### Computed volume per atom and formation energy across crystals of space group P4/mmm

This table holds calculated volume per atom and formation energy for 10 crystals of space group P4/mmm. The method was r2SCAN, and the program was GPAW 26.7.0.

| crystal | volume per atom (Å³) | formation energy (eV/atom) |
|---|---|---|
| CaGe2Sn | 22.224 | -0.20 |
| TaNbSi2 | 16.948 | -0.15 |
| NaLaPb2O6 | 14.857 | -1.72 |
| HfAlCo2 | 13.692 | -0.47 |
| RbWN2F | 13.604 | -0.87 |
| ZrTaB2 | 13.214 | -0.59 |
| Al6CoPtRu4 | 13.209 | -0.76 |
| SrMgF4 | 13.008 | -3.83 |
| BaSr2Ti3O9 | 12.282 | -3.41 |
| ZrTaC2 | 11.970 | -0.91 |

The formation energy spans from -3.83 eV/atom for SrMgF4 to -0.15 eV/atom for TaNbSi2. In most cases, where the volume per atom is larger, the formation energy is higher. The trend fails for NaLaPb2O6 against ZrTaB2. Volume per atom: 14.857 Å³ and 13.214 Å³. Formation energy: -1.72 eV/atom and -0.59 eV/atom. The formation energy of NaLaPb2O6 is lower despite the larger volume per atom. The volume per atom hardly separates Al6CoPtRu4 (13.209 Å³) from SrMgF4 (13.008 Å³). The formation energy does, at -0.76 eV/atom and -3.83 eV/atom.